# Work function and density of states near the Fermi level of films with (100) faces: calculated values

The table lists the work function and density of states near the Fermi level of 11 films with (100) faces, as calculated with r2SCAN in VASP. Relaxation of the crystal structures was carried out earlier with PBEsol.

```
crystal          crystal structure                    film  work function (eV)  DOS within 0.2 eV of the Fermi level (states/eV per atom)
MgAg3(100)                  I4/mmm                   6.1 Å                4.02                                                      0.309
Zr5C2N3(100)                  C2/m                   3.6 Å                2.68                                                      0.352
Zr2Hf3TiN6(100)               C2/m                   9.5 Å                3.11                                                      0.433
Ni4SiGe(100)                Pmn2_1                   5.6 Å                4.92                                                      0.630
Co3Pd(100)                    Imm2                   7.7 Å                4.36                                                      0.733
MnFe6(100)                    C2/m                   8.7 Å                4.23                                                      0.815
CoPd(100)                        –  8 Å, Pd at the surface                4.40                                                      0.856
FeNi(100)                   P4/nmm                   7.3 Å                4.16                                                      0.876
TiAg(100)                   P4/nmm                   5.7 Å                3.59                                                      0.990
Hf3Ge2(100)                 P4/mbm                   3.5 Å                3.97                                                      1.264
Hf2Cu(100)                  I4/mmm                   4.7 Å                3.60                                                      1.339
```

Of all entries, Ni4SiGe(100) has the largest work function, at 4.92 eV, while Zr5C2N3(100) has the smallest, at 2.68 eV. In this set, the density of states near the Fermi level and the work function appear to be unrelated.